## Table of formation energies for crystals that contain niobium

The following table contains calculated formation energies for 12 crystals that contain niobium. The calculations were done with PBE in GPAW 26.7.0. Note on the mean atomic mass: it follows from the formula and does not depend on the calculations.

```
crystal             mean atomic mass (u)  formation energy (eV/atom)
TiNbAl6 (C2/m)                      37.8                       -0.41
Nb2VCN2 (I4/mmm)                    46.1                       -0.84
NbFeSn2O6 (P4/mmm)                  48.2                       -1.59
Nb2CO (R-3m)                        53.5                       -1.22
Nb2GaCoS2 (Pm)                      63.1                       -0.63
Nb3WSi4 (Pm)                        71.9                       -0.41
Nb8As5P3 (P1)                       75.7                       -0.82
Nb3Al (Pm-3n)                       76.4                       -0.19
Ta2NbCo9 (P-3m1)                    82.1                       -0.22
Nb2Se5 (Cmmm)                       83.0                       -0.40
Nb5Sn3 (I4/mcm)                    102.6                       -0.07
Hf7Nb2 (P-6m2)                     159.5                        0.08
```

The formation energy ranges from -1.59 eV/atom for NbFeSn2O6 to 0.08 eV/atom for Hf7Nb2. Looking at the formation energies and mean atomic masses together, a higher formation energy is mostly accompanied by a higher mean atomic mass. The tendency does not hold for TiNbAl6 and Nb2CO. The formation energy of TiNbAl6 is higher (-0.41 eV/atom, against -1.22 eV/atom for Nb2CO). Its mean atomic mass is lower (37.8 u, against 53.5 u).